# Mean nearest-neighbour distance and surface energy across a set of films that contain zinc

The table lists the mean nearest-neighbour distance and surface energy of 11 films that contain zinc, all calculated with PET-MAD-S 1.6 in UPET 0.3.1.

```
crystal,crystal structure,film,mean nearest-neighbour distance (Å),surface energy (J/m²)
ZnTe(110),zinc blende,6.6 Å,2.5982,0.380
ZnCdTe2(11-20),P3m1,4.5 Å,2.6258,0.230
ZnCd4Te5(100),Imm2,9.2 Å,2.7200,0.285
Zn5Se2S3(11-20),R3m,3.9 Å,2.2851,0.390
ZnCd3Se4(11-20),P3m1,6.3 Å,2.5259,0.344
MgZn4SeS4(11-20),R3m,3.9 Å,2.2624,0.432
BaZnGaPt(11-20),R3m,4.4 Å,2.6808,0.752
LaZnSbO(100),P4/nmm,8.5 Å,2.4535,0.772
ScZnInO4(11-20),R3m,8.5 Å,1.9917,1.237
InGaZnO4(11-20),R3m,5.0 Å,1.9336,1.374
ZnPbSeS(10-10),P6_3mc,3.4 Å,2.4520,0.291
```

A larger mean nearest-neighbour distance usually comes with a lower surface energy here, with some exceptions. Compare BaZnGaPt(11-20) and ZnPbSeS(10-10). The mean nearest-neighbour distance of BaZnGaPt(11-20) is larger (2.6808 Å against 2.4520 Å), but its surface energy is higher (0.752 J/m² against 0.291 J/m²). Averaged over the 3 crystals that contain oxygen, the surface energy is 1.128 J/m², against 0.388 J/m² for the rest.